The table lists substitution energy, distance to the site's neighbours and change in volume per atom for 11 iodine-doped crystals. All values were calculated with MACE-MPA-0+D3(BJ) in MACE 0.3.16.

| crystal | crystal structure | defect | substitution energy (eV) | mean distance to neighbours (Å) | change in volume (%) |
|---|---|---|---|---|---|
| GeS2 | P4_2/nmc | I-doped, cell of 24 atoms | 0.576 | 2.71 | 6.421 |
| Al8Se7S | Pm | I-doped, cell of 32 atoms | 0.598 | 2.76 | 0.909 |
| WMoSe2S2 | P3m1 | I-doped, cell of 24 atoms | 0.837 | 2.76 | 3.060 |
| GaTlSeS | P3m1 | I-doped, cell of 32 atoms | 0.075 | 2.77 | -0.124 |
| LiInAsCl | R3m | I-doped, cell of 28 atoms | 0.710 | 2.82 | 2.147 |
| Zr2Hf3SeS9 | Cm | I-doped, cell of 30 atoms | 0.409 | 2.95 | 3.580 |
| HfSnSe4 | P-3m1 | I-doped, cell of 24 atoms | 0.089 | 2.98 | 2.248 |
| Sb2Se3 | Pnma | I-doped, cell of 40 atoms | -0.295 | 3.17 | 1.595 |
| BiSbTe2Se | R3m | I-doped, cell of 30 atoms | -0.329 | 3.20 | 2.522 |
| As2Te3 | C2/m | I-doped, cell of 30 atoms | -0.445 | 3.20 | 0.703 |
| Bi2Sb4Te9 | P-1 | I-doped, cell of 30 atoms | -0.550 | 3.22 | 1.098 |

I-doped Bi2Sb4Te9 has the largest distance to the site's neighbours, at 3.22 Å. I-doped GeS2 has the smallest, at 2.71 Å. As a rule, a larger distance to the site's neighbours comes with a lower substitution energy. The rule is not strict. I-doped LiInAsCl and I-doped GeS2 are one exception. The distance to the site's neighbours of I-doped LiInAsCl is larger (2.82 Å against 2.71 Å). But its substitution energy is higher (0.710 eV against 0.576 eV). For the 3 crystals that contain tellurium, the mean distance to the site's neighbours comes to 3.21 Å. For all other crystals, it comes to 2.86 Å. I-doped WMoSe2S2 and I-doped GaTlSeS have nearly the same distance to the site's neighbours: 2.76 Å and 2.77 Å. Their substitution energy differs clearly: 0.837 eV against 0.075 eV. Defect energies are given for neutral defects, with atoms taken from or added to the pure elements.